# Computed band gaps for crystals that contain gallium

This table gives calculated band gaps for 9 crystals that contain gallium. The calculations used PBE and were run in FLEUR MaX-R8.1. Before the calculations, each structure was relaxed with PBEsol. The mean atomic mass comes straight from the formula, not from the calculations.

| crystal | mean atomic mass (u) | band gap (eV) |
|---|---|---|
| Al2GaNi2 (P3m1) | 48.2 | 0.00 |
| GaInN2 (P4/mmm) | 53.1 | 0.00 |
| GaAlN2 (P4/nmm) | 31.2 | 2.04 |
| AlGa5N6 (Cm) | 38.3 | 2.28 |
| GaBPN (P3m1) | 31.4 | 0.52 |
| GaP (WC type) | 50.3 | 0.00 |
| CaGaAgSb2 (P3m1) | 92.2 | 0.00 |
| GaN (rock salt) | 41.9 | 0.61 |
| GaAlSb2 (P-4m2) | 85.1 | 0.47 |

The mean band gap is 1.09 eV among the 5 crystals that contain nitrogen and 0.12 eV among the others. As a rule, a larger band gap comes with a lower mean atomic mass here, with some exceptions. GaAlSb2 and Al2GaNi2 go against this. GaAlSb2 has the larger band gap (0.47 eV against 0.00 eV), yet its mean atomic mass is higher (85.1 u against 48.2 u).